Calculated values of surface energy and maximum atomic spin moment for films with (111) faces

The following table contains calculated surface energy and maximum atomic spin moment for 12 films with (111) faces. The calculations were done with PBEsol in VASP.

```
crystal        crystal structure    film  surface energy (J/m²)  max. spin moment of an atom (μB)
AlNi3(111)            Cu3Au type   4.1 Å                    2.2                             0.335
CeB6(111)                  Pm-3m   7.1 Å                    1.8                             0.503
Cs2IrCl6(111)              Fm-3m  17.5 Å                    0.1                             0.602
CoCu3(111)            Cu3Au type   6.1 Å                    1.8                             1.374
AlCo3(111)            Cu3Au type   8.1 Å                    2.1                             1.504
CoCu2(111)              fluorite   9.4 Å                    1.2                             1.581
Co(111)                      fcc  16.1 Å                    2.5                             1.706
Co3Au(111)            Cu3Au type   4.2 Å                    1.8                             1.829
AlFe3(111)            Cu3Au type   6.2 Å                    2.4                             2.197
Fe(111)                      bcc  10.5 Å                    3.2                             2.736
EuF2(111)               fluorite  10.0 Å                    0.4                             6.663
GdPt3(111)            Cu3Au type   4.7 Å                    1.6                             6.774
```

Within this set, the maximum atomic spin moment and the surface energy vary without any evident connection. The smallest maximum atomic spin moment in this set is that of AlNi3(111) (0.335 μB), and the largest is that of GdPt3(111) (6.774 μB).